# Mean nearest-neighbour distance, interlayer binding energy and layer spacing calculated for sheets that contain tellurium

Calculations with SevenNet-l3i5+D3(BJ), run in SevenNet, gave the mean nearest-neighbour distance, interlayer binding energy and layer spacing of 7 sheets that contain tellurium, which are listed in the table.

```
crystal                            form  mean nearest-neighbour distance (Å)  binding energy of the two layers (J/m²)  layer spacing (Å)
In2TeSe            parallel, Se over Te                                 2.76                                   0.1584               9.55
Sb2Te2Se           parallel, Se over Te                                 2.94                                   0.2108              11.12
Sb2TeSe2        turned 180°, Se over Te                                 2.90                                   0.2128              10.81
GaInTe2   turned 180°, Te over a hollow                                 2.70                                   0.2999               8.47
Bi2Te3             parallel, Te over Bi                                 3.09                                   0.3615              10.64
Bi2TeSe2           parallel, Se over Te                                 2.95                                   0.4014               9.84
MoTeSe       parallel, Se over a hollow                                 2.60                                   0.5853               6.58
```

The mean nearest-neighbour distance and the layer spacing mostly rose together: crystals with a larger mean nearest-neighbour distance generally showed a larger layer spacing. Against this tendency, Bi2Te3 had a larger mean nearest-neighbour distance than Sb2Te2Se (3.09 Å against 2.94 Å) but a layer spacing that was smaller (10.64 Å against 11.12 Å). The largest layer spacing in the table was found for Sb2Te2Se (11.12 Å), the smallest layer spacing for MoTeSe (6.58 Å).